The band gap, lattice parameter a and density given here for 8 crystals of space group P-43m that contain arsenic were obtained by calculation, using TPSS as implemented in VASP.

| crystal | band gap (eV) | a (Å) | density (g/cm³) |
|---|---|---|---|
| AlB3As4 | 0.9 | 5.06 | 4.6 |
| In4SbAs3 | 0.0 | 6.28 | 5.4 |
| Ga3BAs4 | 0.6 | 5.49 | 5.2 |
| Cu3AsSe4 | 0.0 | 5.60 | 5.5 |
| Ga3AlAs4 | 0.8 | 5.71 | 4.8 |
| GaB3As4 | 0.5 | 5.05 | 5.2 |
| Al4SbAs3 | 0.8 | 5.83 | 3.8 |
| GaAl3As4 | 1.2 | 5.71 | 4.0 |

The density and the band gap tend to run in opposite directions here: a higher density usually comes with a smaller band gap. Not every pair follows the trend. AlB3As4, whose density is higher than that of Al4SbAs3 (4.6 g/cm³ versus 3.8 g/cm³), has a band gap of 0.9 eV, which is larger than the 0.8 eV found for Al4SbAs3. Cu3AsSe4 has the highest density in this set, 5.5 g/cm³, while Al4SbAs3 has the lowest, 3.8 g/cm³. Among the crystals, 4 contain aluminium. Their mean density is 4.3 g/cm³, compared with 5.3 g/cm³ for the others.